### The effective electron mass and density of crystals of space group Cm

For 13 crystals of space group Cm, the effective electron mass and density were calculated with rev-vdW-DF2 using VASP, and the results are given in the following table.

| crystal | electron mass (mₑ) | density (g/cm³) |
|---|---|---|
| W2Te3S | 0.60 | 8.944 |
| W3TeS5 | 0.57 | 7.977 |
| PtSn2Se5S | 0.50 | 6.400 |
| MgZn2SnO4 | 0.24 | 5.596 |
| Zn5Ge3O8 | 0.17 | 5.461 |
| Ge8Se7S | 0.24 | 5.221 |
| GeSn2Se3S3 | 0.32 | 5.046 |
| In4Sb4SeS3 | 0.50 | 4.967 |
| BiSb3S8 | 0.33 | 4.883 |
| GeSn3S4 | 0.28 | 4.723 |
| Al3PSeS2 | 0.34 | 2.640 |
| Si3C5 | 0.30 | 2.587 |
| Be2BrCl3 | 0.41 | 2.466 |

Within this table, the effective electron mass showed no consistent dependence on the density. Averaged over the 4 crystals that contain germanium, the effective electron mass was 0.25 mₑ, and over the remaining ones 0.42 mₑ. The crystals GeSn2Se3S3 and In4Sb4SeS3 had nearly the same density (5.046 g/cm³ and 4.967 g/cm³) but clearly different values of effective electron mass (0.32 mₑ and 0.50 mₑ). The largest effective electron mass in the table was that of W2Te3S (0.60 mₑ), and the smallest was that of Zn5Ge3O8 (0.17 mₑ).